Densities of states near the Fermi level for a set of crystals of three elements

For 11 crystals of three elements, the densities of states near the Fermi level were calculated with LDA in GPAW and collected in the table below. The structures used here had first been relaxed with PBE. No calculation was needed for the mean atomic mass, which followed from the formula.

\begin{tabular}{lrr}
\hline
crystal & mean atomic mass (u) & DOS within 0.2 eV of the Fermi level (states/eV per atom) \\
\hline
Ga2AsN (R3m) & 57 & 0.13 \\
Al5Cu4Au (C2/m) & 59 & 0.22 \\
CsTlBr3 (cubic perovskite) & 115 & 0.25 \\
Co2MoB4 (Immm) & 37 & 0.27 \\
GaAuSe2 (P3m1) & 106 & 0.28 \\
TiNiSi4 (Amm2) & 36 & 0.56 \\
Sr2RhO4 (I4/mmm) & 49 & 0.70 \\
CoNiAs2 (Pnnm) & 67 & 0.71 \\
CoNi3B2 (Fmm2) & 43 & 0.76 \\
Ti3Zn4W3 (Amm2) & 96 & 0.95 \\
MgCo4Ge (P-6m2) & 55 & 1.70 \\
\hline
\end{tabular}

MgCo4Ge came out with the highest density of states near the Fermi level (1.70 states/eV per atom), while Ga2AsN had the lowest (0.13 states/eV per atom). In this set, the density of states near the Fermi level did not follow the mean atomic mass in any clear way. Averaged over the 4 crystals that contain cobalt, the density of states near the Fermi level was 0.86 states/eV per atom. For the remaining crystals the mean was 0.44 states/eV per atom.